**Table of minimum direct gaps for crystals that contain selenium**

Listed below are 16 crystals that contain selenium with their minimum direct gaps, as obtained from PBE0 calculations in VASP. The calculations used structures previously relaxed with r2SCAN. Unlike the other quantities, the mean atomic mass requires no calculation beyond the formula.

| crystal | structure | minimum direct gap (eV) | mean atomic mass (u) |
|---|---|---|---|
| MgSe | NiAs type | 4.0 | 51.6 |
| MgSe | zinc blende | 4.3 | 51.6 |
| Zn5SeS4 | I-4m2 | 3.7 | 53.4 |
| Mg3ZnSe4 | P-43m | 3.8 | 56.8 |
| Be4Te3Se | P-43m | 3.4 | 62.2 |
| Mg2TeSe | P3m1 | 3.3 | 63.8 |
| Zr2Hf2SeS7 | Cm | 1.9 | 70.2 |
| K2SeBr6 | Fm-3m | 3.4 | 70.7 |
| Ge8Te3Se2S3 | C2/m | 0.9 | 76.1 |
| Ge7TeSe6 | C2/m | 0.8 | 79.3 |
| ZrHfTi2Se8 | C222 | 0.7 | 83.1 |
| ZrPtSn2Se8 | C2/m | 1.4 | 96.3 |
| Cd3HgSe4 | Pm | 1.8 | 106.7 |
| Cd4Te3Se | P-43m | 2.1 | 113.9 |
| VTl3Se4 | I-43m | 3.1 | 122.5 |
| Hg6TeSeS4 | P3m1 | 0.8 | 128.2 |

Crystals with a larger minimum direct gap tend to have a lower mean atomic mass. The tendency does not hold in every case. Compare VTl3Se4 and Ge8Te3Se2S3: the former has the larger minimum direct gap (3.1 eV against 0.9 eV), but its mean atomic mass is higher (122.5 u against 76.1 u). Averaged over the 4 crystals that contain magnesium, the minimum direct gap is 3.8 eV. Over the others it is 2.0 eV. Across the table, the minimum direct gap ranges from 0.7 eV for ZrHfTi2Se8 to 4.3 eV for MgSe (zinc blende).